For 6 point defects in crystals that contain tin, we calculated the maximum atomic spin moment and defect formation energy with PBEsol, running ABINIT 10.8.3. Here is what came out.

```
crystal     crystal structure                                      defect  max. spin moment of an atom (μB)  defect formation energy (eV)
SiGe2SnO8                Immm                Ge vacancy, cell of 35 atoms                               0.6                        11.276
Si4SnC5                   I-4                Si vacancy, cell of 29 atoms                               0.5                         8.117
Rb2SnCl6                Fm-3m         Cl-on-Sn antisite, cell of 36 atoms                               0.2                         7.164
SiGe3Sn2N8               C2/m  Ge vacancy (6-fold site), cell of 27 atoms                               0.5                         6.829
Si4GeSnN8                  Pm   N vacancy (site 1 of 8), cell of 27 atoms                               0.1                         2.394
Si3Sn3N8                   C2   N vacancy (site 1 of 4), cell of 27 atoms                               0.1                         1.907
```

On the whole, the defect formation energy follows the maximum atomic spin moment upward, although some crystals may not fit the trend. The trend does not hold for the Ge vacancy in SiGe3Sn2N8 compared with the Cl-on-Sn antisite in Rb2SnCl6. With 0.5 μB against 0.2 μB, the Ge vacancy in SiGe3Sn2N8 has the larger maximum atomic spin moment, but its defect formation energy of 6.829 eV is lower than that of the Cl-on-Sn antisite in Rb2SnCl6, which is 7.164 eV. For these defects, which are neutral, the energies assume atoms are exchanged with the pure elements.